### Work function, net spin moment per atom, mean nearest-neighbour distance and surface energy computed for films with (001) faces

The following table gives calculated values of work function, net spin moment per atom, mean nearest-neighbour distance and surface energy for 8 films with (001) faces. All calculations used PBEsol and were run in VASP 6.6.1.

```
crystal          crystal structure    film  work function (eV)  net moment per atom (μB)  mean nearest-neighbour distance (Å)  surface energy (J/m²)
MnAu2(001)                  I4/mmm  12.9 Å               4.903                       1.4                                 2.74                    1.6
CoIr2(001)                    C2/c  10.8 Å               5.459                       0.3                                 2.58                    2.5
MgMnGe(001)                 P4/nmm  12.9 Å               3.569                       0.6                                 2.56                    0.9
MnAl2FeSn2(001)              P-4m2  12.0 Å               4.556                       0.3                                 2.55                    1.0
Co2Ni2Cu(001)                 Immm  18.6 Å               4.578                       0.9                                 2.41                    2.9
FeCo4(001)                    C2/m   5.3 Å               4.629                       1.9                                 2.38                    3.0
V4GaS8(001)                  F-43m   9.6 Å               5.237                       0.2                                 2.26                    0.4
Fe4B3(001)                    C2/c  11.1 Å               4.636                       0.9                                 1.93                    3.8
```

Crystals with a higher surface energy tend to have a larger net spin moment per atom as well. Compare CoIr2(001) and MgMnGe(001): the surface energy is 2.5 J/m² for CoIr2(001) and 0.9 J/m² for MgMnGe(001), so CoIr2(001) has the higher surface energy. Its net spin moment per atom, however, is smaller: 0.3 μB against 0.6 μB. Of all entries, FeCo4(001) has the largest net spin moment per atom (1.9 μB) and V4GaS8(001) the smallest (0.2 μB).